**Elastic constant C33 and formation energy of crystals that contain cobalt from calculation**

Here you find 12 crystals that contain cobalt with their elastic constant C33 and formation energy, each calculated with SevenNet-l3i5 in SevenNet.

| crystal | C33 (GPa) | formation energy (eV/atom) |
|---|---|---|
| Fe4Co3 (R3) | 436 | -0.0864 |
| TiAl6Co6 (P6/mmm) | 331 | -0.4604 |
| NbCo2Ru (P4/mmm) | 231 | -0.1470 |
| NbCo2Rh (P4/mmm) | 234 | -0.2409 |
| NbCo6Mo (P-6m2) | 405 | -0.1494 |
| CoPdGe (P-62m) | 198 | -0.3252 |
| CrFeCo6Si8 (R3) | 320 | -0.5701 |
| CoPtSi4 (R-3m) | 211 | -0.4942 |
| Co3PtSi4 (R3) | 312 | -0.5623 |
| Mn3Co2Ni (P4/mmm) | 129 | -0.0011 |
| NbCo3Cu3Ru (P-4m2) | 219 | 0.1369 |
| Co3PdSi4 (R3) | 285 | -0.5288 |

In this table the formation energy does not follow the elastic constant C33 in any clear way. Of all entries, Fe4Co3 shows the highest elastic constant C33 (436 GPa) and Mn3Co2Ni the lowest (129 GPa).